Calculated values (r2SCAN, VASP) of the mean nearest-neighbour distance and density are listed for 13 crystals of space group Fm-3m that contain fluorine. Unlike the other columns, the mean atomic mass is not a result of the calculations but of the formula.

```
crystal    mean nearest-neighbour distance (Å)  mean atomic mass (u)  density (g/cm³)
Na3YF6                                  2.3207                 27.19              2.8
TiSnF6                                  1.9430                 35.07              3.0
ZrVF6                                   2.0230                 32.02              3.1
K2NiF6                                  2.0196                 27.88              3.2
SnF3                                    2.0331                 43.93              3.5
NaBiF6                                  2.0371                 43.24              3.7
K2HfF6                                  2.2076                 41.19              4.1
K2PbF6                                  2.2815                 44.38              4.3
Cs2RbBiF6                               2.5391                 67.43              4.7
Rb2InAgF6                               2.3245                 50.76              4.8
Rb2InCuF6                               2.2984                 46.33              4.9
Cs2AgBiF6                               2.4857                 69.67              5.7
AsF3                                    2.3242                 32.98              5.7
```

The mean nearest-neighbour distance tends to be larger where the density is higher. An exception: the density of SnF3 is higher than that of Na3YF6 (3.5 g/cm³ against 2.8 g/cm³), but its mean nearest-neighbour distance is smaller (2.0331 Å against 2.3207 Å). Mean nearest-neighbour distance: maximum 2.5391 Å (Cs2RbBiF6), minimum 1.9430 Å (TiSnF6).